Gap between filled and empty levels and maximum atomic spin moment across point defects in crystals that contain titanium

Here are gap between filled and empty levels and maximum atomic spin moment for 14 point defects in crystals that contain titanium. All values come from r2SCAN calculations run in the unnamed code. Before these calculations, all structures had been relaxed with PBE.

| crystal | crystal structure | defect | gap between filled and empty levels (eV) | max. spin moment of an atom (μB) |
|---|---|---|---|---|
| Ti2CoNiO6 | R3 | Fe-doped, cell of 40 atoms | 0.00 | 3.573 |
| TiCoO3 | R-3 | Hf-doped, cell of 40 atoms | 1.05 | 2.543 |
| Li2TiCoO4 | C2/m | 25% Ni | 0.60 | 2.363 |
| La2Ti2O7 | Fd-3m | Ce-doped, cell of 44 atoms | 0.15 | 0.862 |
| Zr2HfTiO8 | Pm | Cu-doped, cell of 48 atoms | 0.00 | 0.729 |
| TiSn3O8 | C222 | F interstitial, cell of 37 atoms | 1.42 | 0.658 |
| ZrTi3O8 | C222 | Ti vacancy (site 1 of 2), cell of 35 atoms | 0.83 | 0.618 |
| Ti4Bi2O11 | C2/m | Bi vacancy, cell of 33 atoms | 0.63 | 0.593 |
| ZrHfTi2O8 | Pmm2 | P-doped, cell of 24 atoms | 1.19 | 0.469 |
| Li2TiF6 | P4_2/mnm | F vacancy (site 1 of 2), cell of 35 atoms | 0.02 | 0.429 |
| KLaTi2O6 | P4/mmm | La vacancy, cell of 39 atoms | 0.00 | 0.219 |
| Ti2N2O | Cmc2_1 | N interstitial, cell of 31 atoms | 0.79 | 0.161 |
| BaTiO3 | P4mm | O vacancy (2-fold site), cell of 39 atoms | 0.00 | 0.161 |
| NaTi2BiO6 | C2/m | F-doped, cell of 30 atoms | 0.68 | 0.117 |

Gap between filled and empty levels and maximum atomic spin moment look unrelated in this set, at least as far as we can tell from the table.